# Computed effective electron mass and band gap of crystals that contain antimony

Below are PBEsol values of effective electron mass and band gap for 12 crystals that contain antimony, obtained with VASP. PBEsol usually gives band gaps smaller than measured.

| crystal | electron mass (mₑ) | band gap (eV) |
|---|---|---|
| SnPbBiSbCl2O4 (Amm2) | 0.38 | 1.76 |
| Sr2YSbO6 (Fm-3m) | 0.36 | 3.71 |
| Ba2InSbS5 (Cmc2_1) | 0.28 | 1.07 |
| NaCaSb (P4/nmm) | 0.45 | 0.93 |
| HfFe2MoSb2 (R3m) | 0.41 | 0.39 |
| LuPb2SbO6 (P4/mmm) | 0.38 | 0.34 |
| LaSbO4 (Cmc2_1) | 0.53 | 2.27 |
| BiSbTe2Se2 (Cm) | 0.20 | 0.30 |
| ScCdSbS4 (I-4) | 0.61 | 0.91 |
| Al3Ga2SbAs4 (I-4m2) | 0.08 | 0.84 |
| Ca4SbPO (Amm2) | 0.24 | 0.94 |
| Al7Sb2As4P (R3m) | 0.34 | 0.45 |

The effective electron mass ranges from 0.08 mₑ for Al3Ga2SbAs4 to 0.61 mₑ for ScCdSbS4. Band gap and effective electron mass show no clear relation in this table.